# Calculated values of change in volume per atom and distance to the site's neighbours for point defects in crystals that contain molybdenum

Here I collect 8 point defects in crystals that contain molybdenum and give their change in volume per atom and distance to the site's neighbours, each calculated with PBEsol using Quantum ESPRESSO.

| crystal | crystal structure | defect | change in volume (%) | mean distance to neighbours (Å) |
|---|---|---|---|---|
| Sr2NiMoO6 | I4/m | Cu-doped, cell of 40 atoms | 0.35 | 2.04 |
| W2MoN3 | Amm2 | 16.7% P, +1% biaxial strain in the (001) plane | 4.96 | 2.31 |
| WMoO6 | P4mm | 8.33% P, +1.5% biaxial strain in the (001) plane | 10.82 | 2.37 |
| Nb3CrMoN5 | P3m1 | 20% S | 7.93 | 2.47 |
| ZrMo2 | cubic Laves | 25% Hf | -0.35 | 3.15 |
| Pt2WMo | Pmm2 | 6.25% Au | 0.38 | 2.79 |
| MoB2 | R-3m | 12.5% Re | -0.39 | 2.32 |
| PtMo | Pmma | 25% Au | 1.57 | 2.78 |

There is no clear tendency linking the changes in volume per atom and the distances to the site's neighbours of these crystals. Of all the crystals here, ZrMo2 with 25% Hf has the largest distance to the site's neighbours (3.15 Å), while Cu-doped Sr2NiMoO6 has the smallest (2.04 Å).